### Density of states near the Fermi level and defect formation energy of silicon vacancies

Below are density of states near the Fermi level and defect formation energy of 15 silicon vacancies. All values were calculated with PBE using GPAW 26.7.0.

| crystal | crystal structure | defect | DOS within 0.4 eV of the Fermi level (states/eV per atom) | defect formation energy (eV) |
|---|---|---|---|---|
| Nb5Si3 | P6_3/mcm | Si vacancy, cell of 31 atoms | 0.740 | 2.205 |
| TiSi | Cmmm | Si vacancy, cell of 31 atoms | 0.694 | 0.831 |
| NiSi | P2_13 | Si vacancy, cell of 31 atoms | 0.362 | -0.563 |
| Hf2TiWSi8 | C222 | Si vacancy (next to 2 Hf, 9 Si, 2 Ti and 1 W), cell of 23 atoms | 0.352 | 1.450 |
| Pd6Si2Ge | P-6 | Si vacancy (site 1 of 2), cell of 26 atoms | 0.351 | 2.526 |
| W2MoSi6 | Fmmm | Si vacancy (next to 3 Mo, 5 Si and 2 W), cell of 26 atoms | 0.348 | 2.626 |
| ZrTaNb2Si8 | C222 | Si vacancy (next to 3 Nb, 9 Si and 2 Zr), cell of 35 atoms | 0.325 | 1.836 |
| W3MoSi8 | Immm | Si vacancy (site 3 of 3), cell of 35 atoms | 0.298 | 2.506 |
| PdPt3Si4 | Pm | Si vacancy (site 1 of 4), cell of 31 atoms | 0.240 | 0.679 |
| Si7C | P-43m | Si vacancy (next to 1 C), cell of 31 atoms | 0.218 | 2.127 |
| Si2Ge2SnC | Imm2 | Si vacancy (next to 4 Ge), cell of 29 atoms | 0.204 | -0.005 |
| Si3Ge4C | P3m1 | Si vacancy (site 1 of 3), cell of 31 atoms | 0.151 | 1.785 |
| Si4GeSn2C5 | Pm | Si vacancy (site 2 of 4), cell of 23 atoms | 0.146 | 2.088 |
| Si8GeC7 | Pm | Si vacancy (site 4 of 8), cell of 31 atoms | 0.133 | 4.317 |
| Si9C | I-4m2 | Si vacancy (site 5 of 5), cell of 49 atoms | 0.061 | 2.128 |

- No clear relation between defect formation energy and density of states near the Fermi level appears in this table.
- For the remaining entries the mean density of states near the Fermi level is 0.412 states/eV per atom, against 0.152 states/eV per atom for the 6 that contain carbon.
- The density of states near the Fermi level ranges from 0.061 states/eV per atom for the Si vacancy in Si9C to 0.740 states/eV per atom for the Si vacancy in Nb5Si3.

Defect energies are for neutral defects, with atoms exchanged with the pure elements.